# Elastic constant C13, formation energy, elastic constant C33 and transverse speed of sound of crystals that contain oxygen

The table below lists the elastic constant C13, formation energy, elastic constant C33 and transverse speed of sound of 8 crystals that contain oxygen, all calculated with MACE-MPA-0 in MACE.

| crystal | structure | C13 (GPa) | formation energy (eV/atom) | C33 (GPa) | transverse speed of sound (km/s) |
|---|---|---|---|---|---|
| LaSc3O6 | R3 | 81.0 | -3.63 | 167.49 | 3.7 |
| Ba2ZrNbO6 | P4/mmm | 86.0 | -3.13 | 279.11 | 3.5 |
| LuScIn2O6 | P-3m1 | 101.7 | -2.65 | 215.28 | 2.9 |
| Th2AsIO2 | P4mm | 67.9 | -2.59 | 197.35 | 2.3 |
| CaTiTeO2 | P3m1 | 53.6 | -2.33 | 129.90 | 2.3 |
| RbLiSO4 | P6_3 | 21.5 | -2.06 | 72.53 | 2.6 |
| Mg2Zn2Ge3SnO12 | R3 | 77.9 | -1.97 | 238.53 | 3.5 |
| Na4RhO4 | I4/m | 30.2 | -1.31 | 96.38 | 2.4 |

On the whole, crystals with a higher elastic constant C13 have a lower formation energy. The tendency is not without exceptions. Compare LuScIn2O6 and LaSc3O6. Although LuScIn2O6 has the higher elastic constant C13 (101.7 GPa, with 81.0 GPa for LaSc3O6), its formation energy is higher, at -2.65 eV/atom against -3.63 eV/atom. Another pair that goes against the trend is Mg2Zn2Ge3SnO12 and CaTiTeO2. The elastic constant C13 of Mg2Zn2Ge3SnO12 is higher (77.9 GPa vs 53.6 GPa), but its formation energy of -1.97 eV/atom is higher than the -2.33 eV/atom of CaTiTeO2.